## Screening of crystals that contain tungsten by transverse speed of sound, maximum zone-centre phonon frequency without LO shift and shear modulus

Here are 15 crystals that contain tungsten with their transverse speed of sound, maximum zone-centre phonon frequency without LO shift and shear modulus. Every value was computed with PET-OMat-S, and the runs were done in UPET 0.3.1.

```
crystal     structure  transverse speed of sound (km/s)  max. phonon at Γ, no LO shift (cm⁻¹)  shear modulus (GPa)
Rb2WI6          Fm-3m                               1.0                                 153.3                    5
Ta5W3            Cmm2                               1.9                                 186.0                   60
TiTaW2           Cmm2                               1.9                                 202.8                   56
RhRu3W2Mo2         Pm                               2.5                                 225.1                   81
IrRu5WMo         Amm2                               3.1                                 228.9                  140
CoW2Si          F-43m                               2.0                                 256.3                   56
Co3Ni3W2         Amm2                               3.0                                 279.0                  115
Nb3Co7W3          R3m                               3.0                                 350.4                  106
TaWMoP3          Amm2                               3.6                                 423.0                  129
VCo2WSi2       Pmc2_1                               3.7                                 457.4                  125
VWC2             Pmm2                               4.3                                 643.4                  200
HfW5N6           C2/m                               2.8                                 658.8                  115
CrW3CN3            Pm                               3.4                                 723.7                  159
ZrWO4              Pc                               3.5                                 729.6                   95
VWO5             Pmma                               4.1                                 805.9                  106
```

The highest maximum zone-centre phonon frequency without LO shift belongs to VWO5 and the lowest maximum zone-centre phonon frequency without LO shift to Rb2WI6, with 805.9 cm⁻¹ and 153.3 cm⁻¹ respectively. Sorting the table by transverse speed of sound shows that the maximum zone-centre phonon frequency without LO shift mostly increases along with it, in the sense that a higher transverse speed of sound tends to go with a higher maximum zone-centre phonon frequency without LO shift. Compare IrRu5WMo with HfW5N6: the transverse speed of sound is higher for IrRu5WMo (3.1 km/s against 2.8 km/s), while the maximum zone-centre phonon frequency without LO shift is lower (228.9 cm⁻¹ against 658.8 cm⁻¹).